The table below gives the calculated transverse speed of sound and effective electron mass of 9 crystals of four elements, obtained with PBEsol+U in the unnamed code. The mean atomic mass column is derived from the formula and is not a result of the runs.

```
crystal,structure,transverse speed of sound (km/s),electron mass (mₑ),mean atomic mass (u)
KLaZr2O6,P4/mmm,4.0,0.57,45.64
BaCaZr2O6,Fm-3m,4.2,0.49,45.59
BaCaHf2O6,Fm-3m,3.7,0.48,63.04
BaSrHf2O6,Cmmm,3.5,0.48,67.79
Ba2ZrSnO6,P4/mmm,3.8,0.31,58.06
HfTiPb2O6,P4mm,2.3,0.31,73.68
Mg3Zn2CdO6,P31m,2.9,0.24,34.34
KLaSn2O6,P4/mmm,3.7,0.21,51.14
Mg3Zn2CdSe6,P31m,2.0,0.13,65.83
```

The highest transverse speed of sound belongs to BaCaZr2O6 (4.2 km/s), the lowest transverse speed of sound to Mg3Zn2CdSe6 (2.0 km/s). The transverse speed of sound generally follows the effective electron mass: where one is larger, the other is usually higher. Not every pair fits. HfTiPb2O6 has an effective electron mass of 0.31 mₑ and KLaSn2O6 one of 0.21 mₑ, yet the transverse speed of sound of HfTiPb2O6 (2.3 km/s) is lower than that of KLaSn2O6 (3.7 km/s). The mean transverse speed of sound is 4.0 km/s for the 3 crystals that contain zirconium and 3.0 km/s for the others.